Crystals that contain hafnium and their calculated mean nearest-neighbour distance and density

The following table gives the calculated mean nearest-neighbour distance and density for each of 11 crystals that contain hafnium. All values were obtained with rVV10 in the unnamed plane-wave code.

```
crystal            mean nearest-neighbour distance (Å)  density (g/cm³)
HfTe2 (CdI2 type)                               2.9186             7.66
Hf4Te7S (P3m1)                                  2.8000             7.40
HfSe2 (CdI2 type)                               2.7058             7.22
Hf4Te5S3 (Cm)                                   2.7043             6.99
Hf2TeS3 (P-3m1)                                 2.6294             6.33
HfVSe4 (P-3m1)                                  2.6233             6.46
Hf2Sn2SeS7 (P3m1)                               2.6092             5.26
HfS2 (CdI2 type)                                2.5692             5.91
HfVSe2S2 (P-3m1)                                2.5579             5.77
HfVSe2S2 (P3m1)                                 2.5537             5.72
HfVS4 (P-3m1)                                   2.4854             4.85
```

- Among these crystals, HfTe2 has the largest mean nearest-neighbour distance and HfVS4 the smallest.
- On the whole, crystals with a larger mean nearest-neighbour distance also have a higher density.
- Consider, as a counterexample, Hf2Sn2SeS7 and HfVSe2S2 (P-3m1). The mean nearest-neighbour distance is 2.6092 Å for Hf2Sn2SeS7 and 2.5579 Å for HfVSe2S2 (P-3m1), whereas the density is 5.26 g/cm³ and 5.77 g/cm³, so the density of Hf2Sn2SeS7 is lower despite its larger mean nearest-neighbour distance.
- The series HfS2 2.5692 Å, HfSe2 2.7058 Å, HfTe2 2.9186 Å differs only in one element, taken from successive rows of the same group. Along it, the mean nearest-neighbour distance increases throughout.